### Results for films with (010) faces: density of states near the Fermi level, surface energy and work function

For 9 films with (010) faces, the density of states near the Fermi level, surface energy and work function were calculated with LDA using VASP. The results are collected in the following table.

```
crystal,crystal structure,film,DOS within 0.2 eV of the Fermi level (states/eV per atom),surface energy (J/m²),work function (eV)
NiPdSiGe(010),Pmn2_1,5.5 Å,0.59,1.68,5.0
W3Si4Ge2(010),C2/m,6.8 Å,0.70,2.38,4.6
Ir5Ru(010),C2/m,12.1 Å,1.14,3.58,5.3
W3Mo(010),Cmmm,6.7 Å,0.92,3.62,5.0
Al5Cu2(010),P-1,5.7 Å,0.43,1.14,4.3
Ti2CoCu(010),P2_1/m,7.5 Å,1.04,2.40,3.9
NiGe(010),Pnma,5.1 Å,0.46,1.81,4.8
Pt2SiGe(010),Pmc2_1,6.0 Å,0.52,2.04,5.0
CoNiSi2(010),Pmn2_1,5.1 Å,0.90,2.99,5.1
```

In general, the surface energy is higher where the density of states near the Fermi level is higher. The trend does not hold for all pairs. The density of states near the Fermi level of NiPdSiGe(010) is higher than that of NiGe(010) (0.59 states/eV per atom against 0.46 states/eV per atom), but its surface energy is lower (1.68 J/m² against 1.81 J/m²). Among the entries, W3Mo(010) has the highest surface energy, at 3.62 J/m², and Al5Cu2(010) has the lowest surface energy, at 1.14 J/m². Taken as a group, the 4 crystals that contain germanium have a mean surface energy of 1.98 J/m², against 2.75 J/m² for the rest of the table.